Surface energy, density of states near the Fermi level and work function of films with (10-10) faces that contain hafnium

This table lists the surface energy, density of states near the Fermi level and work function of 11 films with (10-10) faces that contain hafnium. All values were calculated with PBE in CP2K 2026.2.

```
crystal         crystal structure    film  surface energy (J/m²)  DOS within 0.2 eV of the Fermi level (states/eV per atom)  work function (eV)
ZrHf(10-10)                  R-3m   4.6 Å                    1.7                                                       1.81                 3.9
Hf(10-10)                     hcp   8.3 Å                    1.9                                                       1.34                 3.9
ScHf3(10-10)             P6_3/mmc  11.1 Å                    1.7                                                       1.14                 3.6
Hf2S(10-10)              P6_3/mmc  11.7 Å                    2.1                                                       0.70                 3.9
ZrHf2C3(10-10)              P-3m1   8.6 Å                    3.9                                                       0.64                 4.0
HfTi2N3(10-10)              P-3m1   8.0 Å                    2.5                                                       0.48                 4.1
Hf2CO(10-10)                 R-3m   4.7 Å                    2.3                                                       0.46                 3.9
Hf2NbN3(10-10)              P-3m1   8.3 Å                    2.5                                                       0.44                 4.1
HfN(10-10)              NiAs type   8.2 Å                    2.1                                                       0.36                 3.7
Hf3CN2(10-10)               P-3m1   8.4 Å                    2.7                                                       0.35                 3.9
HfTa2C3(10-10)              P-3m1  11.0 Å                    3.8                                                       0.28                 4.5
```

The density of states near the Fermi level ranges from 0.28 states/eV per atom for HfTa2C3(10-10) to 1.81 states/eV per atom for ZrHf(10-10). The surface energy and the density of states near the Fermi level mostly move in opposite directions: a higher surface energy usually comes with a lower density of states near the Fermi level.

Compare ZrHf2C3(10-10) with HfN(10-10). Although ZrHf2C3(10-10) has the higher surface energy (3.9 J/m², against 2.1 J/m²), its density of states near the Fermi level of 0.64 states/eV per atom is higher than the 0.36 states/eV per atom of HfN(10-10). The 4 crystals that contain nitrogen have a mean density of states near the Fermi level of 0.41 states/eV per atom. The others have a mean of 0.91 states/eV per atom.